## Tabulated lattice parameter a, density of states near the Fermi level and Fermi velocity of crystals with the rock-salt structure

For 16 crystals with the rock-salt structure, the lattice parameter a, density of states near the Fermi level and Fermi velocity were calculated with r2SCAN in the unnamed code. The values are collected in the following table.

```
crystal  a (Å)  DOS within 0.2 eV of the Fermi level (states/eV per atom)  mean Fermi velocity (×10⁵ m/s)
GaBi     5.933                                                      0.558                          12.450
LaS      5.889                                                      0.563                           7.121
GaSb     5.740                                                      0.533                          11.599
CeS      5.686                                                      1.987                           1.194
YS       5.526                                                      0.443                           8.946
HgS      5.520                                                      0.431                           5.233
GaAs     5.327                                                      0.523                           9.228
ZnSe     5.316                                                      0.274                           4.169
AlAs     5.259                                                      0.349                           7.430
TaAs     5.239                                                      0.757                           6.493
ThN      5.169                                                      0.475                           7.285
GaP      5.119                                                      0.508                           8.082
AlP      5.047                                                      0.285                           6.424
TaP      5.044                                                      0.656                           7.771
NiSi     4.705                                                      0.558                           8.354
TiN      4.233                                                      0.408                           7.259
```

The highest Fermi velocity in the table belongs to GaBi (12.450 ×10⁵ m/s), the lowest to CeS (1.194 ×10⁵ m/s). The values in the table reveal no clear connection between density of states near the Fermi level and Fermi velocity. With a density of states near the Fermi level of 0.558 states/eV per atom for GaBi and 0.563 states/eV per atom for LaS, the two crystals are almost equal in this respect. Their Fermi velocity, however, is 12.450 ×10⁵ m/s and 7.121 ×10⁵ m/s.